We calculated the minimum direct gaps for 6 crystals of four elements and collected the results in the table below. The method was PBEsol+D3(BJ), and the program was GPAW 26.7.0. All structures had been relaxed with r2SCAN before we ran the calculations described here. The mean atomic mass in the table was not a result of the calculations. It followed directly from the chemical formula.

```
crystal            minimum direct gap (eV)  mean atomic mass (u)
Cd4Te2SeS (P-42m)                    0.363                101.98
Al2Ga2InSb5 (Cm)                     0.365                 91.70
Al2Ga2InAs5 (Cm)                     0.737                 68.28
Al2Ga2InN5 (Cm)                      1.697                 37.83
Al2Ga2InP5 (Cm)                      1.748                 46.31
Mg2GeSnO4 (Cm)                       2.131                 37.99
```

Looking down the minimum direct gap column, we found the largest value for Mg2GeSnO4 (2.131 eV) and the smallest for Cd4Te2SeS (0.363 eV). As a rule, a larger minimum direct gap went along with a lower mean atomic mass in this table. The rule was a tendency, and it had exceptions. The trend did not hold for every pair. Al2Ga2InP5 had the larger minimum direct gap (1.748 eV against 1.697 eV), yet its mean atomic mass (46.31 u) was higher than that of Al2Ga2InN5 (37.83 u). We then looked at a series in which one element moved down its group while the rest stayed the same: Al2Ga2InN5 1.697 eV, Al2Ga2InP5 1.748 eV, Al2Ga2InAs5 0.737 eV, Al2Ga2InSb5 0.365 eV. Here the minimum direct gap went up at some steps and down at others.

A calculation of this kind could not tell us whether all of these crystals can be made. Several of them exist only on paper.